Listed below are 12 crystals of space group Pm that contain germanium together with their longitudinal speed of sound and minimum optical phonon frequency. The values come from PET-OMat-S calculations performed in UPET.

| crystal | longitudinal speed of sound (km/s) | min. optical phonon at Γ (cm⁻¹) |
|---|---|---|
| W3MoSi7Ge | 6.7 | 132.96 |
| CoNi3Si2Ge2 | 5.9 | 124.47 |
| Ti4Ni4Si3Ge | 6.8 | 123.07 |
| ZrTa3Si3Ge | 5.2 | 102.56 |
| Pd2Ru2Si3Ge | 6.0 | 97.18 |
| Si7Ge | 7.8 | 89.21 |
| Ge5SnN8 | 6.7 | 88.14 |
| PdRu3Ge4 | 5.3 | 87.14 |
| Ni2Pd2SiGe3 | 4.9 | 85.87 |
| Co2PdPtGe4 | 4.7 | 75.96 |
| Nb3Ir3Si2GeSn | 4.6 | 62.73 |
| VPt7Si5Ge3 | 4.4 | 38.72 |

Crystals with a higher minimum optical phonon frequency tend to have a higher longitudinal speed of sound as well, although the trend is not without exceptions. CoNi3Si2Ge2 and Si7Ge run counter to this tendency. CoNi3Si2Ge2 has the higher minimum optical phonon frequency of the two, 124.47 cm⁻¹ against 89.21 cm⁻¹, but a lower longitudinal speed of sound, 5.9 km/s against 7.8 km/s. The minimum optical phonon frequency is highest for W3MoSi7Ge and lowest for VPt7Si5Ge3, with values of 132.96 cm⁻¹ and 38.72 cm⁻¹ respectively. A mean minimum optical phonon frequency of 111.14 cm⁻¹ is found for the 3 crystals that contain nickel, against 86.07 cm⁻¹ for all other entries. Although their minimum optical phonon frequencies are almost equal, at 88.14 cm⁻¹ and 87.14 cm⁻¹, Ge5SnN8 and PdRu3Ge4 differ markedly in longitudinal speed of sound: 6.7 km/s against 5.3 km/s.

Calculations of this kind do not show whether all of these crystals can be made, and some of them exist only on paper.